The table brings together 6 crystals of space group Amm2 and their estimated Vickers hardness and lattice parameter b, every figure the result of a calculation with PBEsol, run in GPAW 26.7.0.

```json
[
  {"crystal": "Si7Ge", "estimated Vickers hardness (GPa)": 9.05, "b (Å)": 7.74},
  {"crystal": "Si7Sn", "estimated Vickers hardness (GPa)": 8.01, "b (Å)": 7.89},
  {"crystal": "Al4As3P", "estimated Vickers hardness (GPa)": 6.16, "b (Å)": 7.97},
  {"crystal": "Al4SbAs3", "estimated Vickers hardness (GPa)": 5.43, "b (Å)": 8.21},
  {"crystal": "Al2In2SbP3", "estimated Vickers hardness (GPa)": 5.01, "b (Å)": 8.22},
  {"crystal": "Al2In2As3P", "estimated Vickers hardness (GPa)": 5.09, "b (Å)": 8.25}
]
```

A larger lattice parameter b tends to go with a lower estimated Vickers hardness in this table. The trend is not without exceptions. The lattice parameter b of Al2In2As3P is larger than that of Al2In2SbP3, 8.25 Å compared with 8.22 Å, but the estimated Vickers hardness of Al2In2As3P is higher: 5.09 GPa against 5.01 GPa. For estimated Vickers hardness, Si7Ge sits at the upper end of the table with 9.05 GPa and Al2In2SbP3 at the lower end with 5.01 GPa. Averaged over the 3 crystals that contain phosphorus, the estimated Vickers hardness is 5.42 GPa. For the others, it is 7.50 GPa.